Computed bulk modulus, density and elastic constant C44 of selected crystals that contain beryllium

This table reports calculated bulk modulus, density and elastic constant C44 for 7 crystals that contain beryllium. The calculations used PET-OMat-S in UPET 0.3.1.

```
crystal     structure  bulk modulus (GPa)  density (g/cm³)  C44 (GPa)
BeCd2Te3         P3m1                38.9            5.399       14.9
Be3HgSe2S2        R3m                65.7            5.061       31.1
ZnBeTeSe         P3m1                55.2            5.032       25.7
Be2Cd5S7          R3m                57.8            4.210       18.7
ZnBe3Se2S2        R3m                74.3            3.764       45.1
Be4CdTeS4         R3m                58.0            3.728       14.6
Be4SeS3         P-43m                88.0            2.887       76.9
```

Be4SeS3 has the highest bulk modulus in the table (88.0 GPa), and BeCd2Te3 the lowest bulk modulus (38.9 GPa). For the majority of entries, a higher elastic constant C44 is accompanied by a higher bulk modulus. ZnBeTeSe and Be4CdTeS4 depart from this tendency. ZnBeTeSe has the higher elastic constant C44 (25.7 GPa against 14.6 GPa), yet its bulk modulus (55.2 GPa) is lower than that of Be4CdTeS4 (58.0 GPa). For the 3 crystals that contain tellurium, the bulk modulus averages 50.7 GPa. The other crystals average 71.5 GPa.